Below, the table shows the defect formation energy and maximum shift of a host atom of 15 cadmium vacancies, as we calculate them with PET-OMat-S in UPET 0.3.1.

\begin{tabular}{lrrrr}
\hline
crystal & crystal structure & defect & defect formation energy (eV) & max. shift of a host atom (Å) \\
\hline
ZnCd3Se2S2 & Cm & Cd vacancy (next to 2 S and 2 Se), cell of 31 atoms & 3.3 & 0.289 \\
Cd6Te2SeS3 & P3m1 & Cd vacancy (site 5 of 6), cell of 35 atoms & 2.8 & 0.280 \\
Cd5Se4S & Imm2 & Cd vacancy (next to 4 Se), cell of 29 atoms & 3.3 & 0.221 \\
Mg2ZnCd4HgTe8 & Imm2 & Cd vacancy, cell of 31 atoms & 2.3 & 0.334 \\
CdHgSeS & P3m1 & Cd vacancy, cell of 35 atoms & 3.0 & 0.248 \\
ZnCd2Hg2S5 & Cm & Cd vacancy (site 1 of 2), cell of 49 atoms & 3.0 & 0.265 \\
Zn2Cd4Se3S3 & P3m1 & Cd vacancy (site 3 of 4), cell of 35 atoms & 2.8 & 0.266 \\
NaCdSb & Pnma & Cd vacancy, cell of 23 atoms & 1.0 & 0.326 \\
ZnCdSeS & R3m & Cd vacancy, cell of 27 atoms & 3.7 & 0.172 \\
Cd2AgCCl & P4mm & Cd vacancy, cell of 29 atoms & 1.5 & 0.666 \\
Cd8Au5 & I-43m & Cd vacancy (11-fold site), cell of 25 atoms & 0.1 & 0.536 \\
MgCd3HgTe5 & Imm2 & Cd vacancy (site 2 of 3), cell of 29 atoms & 2.5 & 0.203 \\
ZnCdTeSe & P3m1 & Cd vacancy, cell of 35 atoms & 2.4 & 0.201 \\
ZnCd3Te2S2 & Cmm2 & Cd vacancy (site 1 of 2), cell of 31 atoms & 2.2 & 0.533 \\
Zn2Cd3TeSe4 & Imm2 & Cd vacancy (next to 2 Se and 2 Te), cell of 29 atoms & 2.0 & 0.923 \\
\hline
\end{tabular}

- The defect formation energy ranges from 0.1 eV for the Cd vacancy in Cd8Au5 up to 3.7 eV for the Cd vacancy in ZnCdSeS.
- As a rule, the table shows a smaller maximum shift of a host atom for crystals whose defect formation energy is higher.
- Compared with the Cd vacancy in ZnCdTeSe, the Cd vacancy in ZnCd3Se2S2 goes against the trend. It has a higher defect formation energy, 3.3 eV instead of 2.4 eV, and still its maximum shift of a host atom of 0.289 Å is larger than the 0.201 Å of the Cd vacancy in ZnCdTeSe.
- The mean defect formation energy is 3.0 eV for the 8 crystals that contain sulfur, compared with 1.7 eV for the rest of the table.

These energies describe neutral defects, with atoms exchanged with the pure elements.